## Comparison of refractive index, density and birefringence across crystals of space group P4/nmm

The following values of refractive index, density and birefringence were computed for 6 crystals of space group P4/nmm. All calculations were performed with PBE in VASP.

```
crystal,long-wavelength refractive index,density (g/cm³),"birefringence, extraordinary less ordinary index"
BaO,2.12,5.846,-0.1891
CsNaSe,2.02,3.747,-0.0158
LuClO,1.92,6.500,-0.2219
LaOF,1.90,5.891,-0.0969
BaHCl,1.89,4.078,-0.0159
BaBrCl,1.84,4.227,0.0244
```

Crystals with a higher birefringence are generally found to have a lower density, although the trend is not followed in every case. An exception to this is found in LaOF and BaO. The birefringence of LaOF is higher (-0.0969 against -0.1891), yet its density is higher, at 5.891 g/cm³ compared with 5.846 g/cm³.